Calculated minimum direct gap and effective electron mass are given for 6 crystals that contain oxygen. The calculations were done with r2SCAN+SOC in VASP. Relaxation of the structures was done beforehand, with PBEsol. The column of mean atomic mass comes from the formula, not from the calculations.

\begin{tabular}{lrrrr}
\hline
crystal & structure & minimum direct gap (eV) & mean atomic mass (u) & electron mass (mₑ) \\
\hline
LaCu2BiSe2O2 & P4mm & 0.453 & 83.12 & 0.24 \\
SnO2 & I4\_1/amd & 2.543 & 50.24 & 0.24 \\
GeO2 & I4\_1/amd & 3.617 & 34.88 & 0.28 \\
ZrO2 & I4\_1/amd & 4.699 & 41.07 & 0.64 \\
HfO2 & I4\_1/amd & 5.238 & 70.16 & 0.62 \\
SiO2 & I4\_1/amd & 7.717 & 20.03 & 0.42 \\
\hline
\end{tabular}

A steady fall in effective electron mass is seen down the group: SiO2 0.42 mₑ, GeO2 0.28 mₑ, SnO2 0.24 mₑ. Only one element is changed. When the crystals are compared, a larger minimum direct gap is usually matched by a larger effective electron mass. SiO2 is an exception. Its minimum direct gap is larger than that of ZrO2 (7.717 eV against 4.699 eV). Yet its effective electron mass, 0.42 mₑ, is smaller than that of ZrO2, 0.64 mₑ.